# Band gaps for a set of crystals of space group P3m1 that contain sulfur

Listed are 18 crystals of space group P3m1 that contain sulfur and their band gaps. The calculations used WC and were carried out in GPAW. The structures come from an earlier relaxation with PBEsol. The mean atomic mass comes from the formula alone, not from the calculations.

```
crystal      band gap (eV)  mean atomic mass (u)
Hg4SeS3               0.00                 122.2
Cd3HgTe2SeS           0.00                 113.0
ZnHgTeS               0.00                 106.4
HgSnPbS3              0.00                 103.8
Mn3HgTe2SeS           0.00                  91.5
CdSnPbS3              0.32                  89.1
ZnCdHgS3              0.45                  79.1
Cd6SeS5               0.63                  76.1
Zn2TeS                0.21                  72.6
Ba2NiPtS6             0.00                  72.1
MgCdSeS               1.60                  61.9
MnCdS2                0.31                  57.9
MgCd2S3               1.46                  57.6
Zn6SeS5               1.51                  52.6
Cu6SeS5               0.00                  51.7
Mg2Zn2SeS3            1.72                  44.3
MgZn2S3               2.22                  41.9
Mg6SeS5               2.63                  32.1
```

Taken as a group, the 5 crystals that contain magnesium have a mean band gap of 1.93 eV. The remaining crystals have a mean of 0.26 eV. There is a broad trend in the table. A larger band gap tends to go with a lower mean atomic mass, though not in every case. Not every crystal fits. ZnCdHgS3 has the larger band gap (0.45 eV, against 0.00 eV for Cu6SeS5) but the higher mean atomic mass (79.1 u, against 51.7 u). Band gaps calculated with WC are usually smaller than measured ones.